Band gap and surface energy in films with (11-20) faces

The table lists the band gap and surface energy of 10 films with (11-20) faces, calculated with PBE in the unnamed code.

| crystal | crystal structure | film | band gap (eV) | surface energy (J/m²) |
|---|---|---|---|---|
| CdSe(11-20) | NiAs type | 6.1 Å | 1.04 | 0.2 |
| CuAu(11-20) | WC type | 4.3 Å | 0.00 | 1.0 |
| ZrHf(11-20) | WC type | 16.1 Å | 0.00 | 1.7 |
| Zn2Cu5(11-20) | R-3m | 3.9 Å | 0.00 | 1.4 |
| InCuO2(11-20) | R-3m | 6.7 Å | 0.30 | 0.8 |
| TaVC2(11-20) | R-3m | 9.2 Å | 0.00 | 3.1 |
| Ba2N(11-20) | R-3m | 10.1 Å | 0.00 | 0.3 |
| Ga2S3(11-20) | R-3c | 9.3 Å | 0.69 | 0.3 |
| SiGe6C(11-20) | P3m1 | 5.8 Å | 0.00 | 0.6 |
| CdHg2Te2Se(11-20) | P3m1 | 9.2 Å | 0.82 | 0.1 |

In general, the surface energy decreases as the band gap increases, though not in every case. The trend does not always hold. InCuO2(11-20) has a larger band gap than Ba2N(11-20) (0.30 eV against 0.00 eV), yet its surface energy is higher: 0.8 J/m² compared with 0.3 J/m². No crystal in the table exceeds the surface energy of TaVC2(11-20), 3.1 J/m², and none falls below that of CdHg2Te2Se(11-20), 0.1 J/m².